Density and volume per atom across a set of crystals that contain tungsten

The following table summarises calculated density and volume per atom for 17 crystals that contain tungsten, obtained with PET-OMat-S in UPET. Unlike the other columns, the mean atomic mass does not come from the calculations. It is fixed by the formula of each crystal. Some of these crystals exist only on paper, and calculations of this kind do not reveal whether they can be made.

| crystal | structure | mean atomic mass (u) | density (g/cm³) | volume per atom (Å³) |
|---|---|---|---|---|
| AuW3 | Fm-3m | 187.1 | 18.7 | 16.575 |
| W5Mo | C2/m | 169.2 | 17.4 | 16.107 |
| TaW5N6 | Pm | 98.7 | 15.6 | 10.479 |
| WC | wurtzite | 97.9 | 12.7 | 12.812 |
| W5Si9Sn | Fmm2 | 86.0 | 10.0 | 14.316 |
| Ta2VWN4 | P3m1 | 81.6 | 13.3 | 10.203 |
| TaVWN3 | Amm2 | 76.3 | 12.6 | 10.025 |
| WPbO4 | I4_1/a | 75.8 | 8.0 | 15.757 |
| ZrWC2 | R-3m | 74.8 | 10.7 | 11.554 |
| LaWN3 | R3c | 73.0 | 9.2 | 13.137 |
| W3MoSi8 | P2/m | 72.7 | 8.8 | 13.652 |
| NbWMoC3 | P3m1 | 68.1 | 10.4 | 10.886 |
| Ag2WO4 | spinel | 66.2 | 7.1 | 15.410 |
| WSnO5 | I4mm | 54.6 | 4.7 | 19.260 |
| KSrLaWO6 | F-43m | 54.5 | 5.6 | 16.037 |
| GaCuW2O8 | P2 | 52.4 | 7.7 | 11.248 |
| RuWO5 | I4mm | 52.1 | 4.9 | 17.512 |

The density ranges from 4.7 g/cm³ for WSnO5 to 18.7 g/cm³ for AuW3. Sorting the crystals by mean atomic mass reveals a general tendency for the density to be higher where the mean atomic mass is higher. Comparing WPbO4 with NbWMoC3 shows a departure from the tendency: WPbO4 has the higher mean atomic mass (75.8 u versus 68.1 u) but the lower density (8.0 g/cm³ versus 10.4 g/cm³). Why is WPbO4 less dense than NbWMoC3, when its atoms are heavier? The explanation lies in the volumes: each atom of WPbO4 occupies 15.757 Å³, each atom of NbWMoC3 only 10.886 Å³, and since density is mean atomic mass over volume per atom, this difference decides the outcome. Taking the 6 crystals that contain oxygen as one group, their mean density comes to 6.3 g/cm³, against 12.7 g/cm³ for all other crystals in the table.